## Formation energy, effective hole mass and effective electron mass of crystals of space group I-42m that contain oxygen

The table below covers 12 crystals of space group I-42m that contain oxygen and gives the formation energy, effective hole mass and effective electron mass of each. PBE calculations in CP2K supply every value.

| crystal | formation energy (eV/atom) | hole mass (mₑ) | electron mass (mₑ) |
|---|---|---|---|
| TlAg2AsO4 | -0.72 | 1.39 | 0.57 |
| BaSn2PbO6 | -1.65 | 1.64 | 0.59 |
| Hf3TiO8 | -3.43 | 1.61 | 2.94 |
| KScTi2O6 | -2.85 | 1.08 | 1.27 |
| Zr2HfTiO8 | -3.35 | 1.65 | 2.97 |
| Zr2TiSnO8 | -2.75 | 2.01 | 0.68 |
| SrSn2PbO6 | -1.66 | 1.41 | 0.44 |
| CrBi2O6 | -1.32 | 2.76 | 1.09 |
| Zr2HfSnO8 | -2.94 | 1.59 | 0.77 |
| LaScAl2O6 | -3.14 | 1.05 | 1.25 |
| KLaZr2O6 | -3.16 | 1.34 | 1.81 |
| LuYIn2O6 | -2.14 | 0.79 | 0.30 |

LuYIn2O6 shows the smallest effective electron mass (0.30 mₑ), while Zr2HfTiO8 shows the largest (2.97 mₑ). In most cases, a crystal whose effective electron mass is larger has a lower formation energy. CrBi2O6 and LuYIn2O6 run against this tendency: CrBi2O6 has the larger effective electron mass (1.09 mₑ against 0.30 mₑ), yet its formation energy is higher (-1.32 eV/atom against -2.14 eV/atom). For the 3 crystals that contain hafnium, the effective electron mass averages 2.23 mₑ, compared with 0.89 mₑ for the rest.